The table lists surface energy, ionisation energy and band gap for 10 films that contain phosphorus. All values were calculated with PBEsol in VASP.

```
crystal             crystal structure    film  surface energy (J/m²)  ionisation energy (eV)  band gap (eV)
Al2In3As2P3(11-20)                R3m   4.1 Å                  0.549                     5.5            1.8
AlGa2As2P(010)                   Imm2   4.0 Å                  0.645                     5.4            1.6
In2TlP3(11-20)                   P3m1   4.2 Å                  0.499                     5.3            1.5
Ga5SbAs2P2(010)                    Cm   4.0 Å                  0.560                     5.2            1.5
AlInP2(11-20)                     R3m   8.0 Å                  0.771                     5.5            1.4
In2BiP(11-20)                     R3m   4.4 Å                  0.309                     4.9            1.3
Ga2In3P5(100)                      C2  18.0 Å                  1.095                     4.7            1.1
Ga2AsP(110)                     I-42d  17.7 Å                  0.805                     5.1            0.8
RuP4(001)                         P-1  18.6 Å                  1.696                     5.1            0.4
In6PN5(10-10)                    P31m  16.4 Å                  1.299                     5.0            0.3
```

The 3 crystals that contain aluminium have a mean ionisation energy of 5.5 eV, the others one of 5.0 eV. As a rule, the entries with a larger band gap are also those with a higher ionisation energy. In2BiP(11-20) and RuP4(001) go against this: In2BiP(11-20) has the larger band gap of the two (1.3 eV against 0.4 eV), yet its ionisation energy is lower, 4.9 eV against 5.1 eV.